We run UPET with PET-OMAD-S on 13 crystals of three elements and report their calculated Debye temperature, shear modulus and longitudinal speed of sound in the table.

| crystal | elastic Debye temperature (K) | shear modulus (GPa) | longitudinal speed of sound (km/s) |
|---|---|---|---|
| In2HgSe4 (I-4) | 176 | 16.5 | 2.84 |
| SrGa3Pt (I4mm) | 230 | 28.5 | 3.70 |
| ScTaMo2 (P2/m) | 299 | 54.0 | 4.79 |
| Y2SeS (P4/mmm) | 296 | 33.7 | 5.03 |
| CdHgS2 (Cm) | 178 | 14.9 | 3.56 |
| BaLiAs (P-6m2) | 234 | 20.5 | 3.68 |
| Zr2Hf2N3 (R3m) | 427 | 96.2 | 5.58 |
| Ta5Nb3C8 (R3m) | 520 | 146.8 | 6.35 |
| GaIn4Sb5 (Imm2) | 196 | 20.5 | 3.48 |
| Hf3TiH8 (I4/mmm) | 231 | 18.9 | 4.00 |
| LiPd2Si (Heusler) | 297 | 34.5 | 4.94 |
| Al3GaSb4 (P-43m) | 269 | 28.6 | 4.32 |
| SrCd2Ge2 (I4/mmm) | 191 | 17.4 | 3.33 |

Crystals with a higher Debye temperature mostly have a higher shear modulus as well. One exception involves BaLiAs and SrGa3Pt. The Debye temperature of BaLiAs is higher (234 K against 230 K), but its shear modulus is lower (20.5 GPa against 28.5 GPa). At 520 K, the Debye temperature of Ta5Nb3C8 exceeds that of every other crystal here, and at 176 K, the Debye temperature of In2HgSe4 falls below all the rest.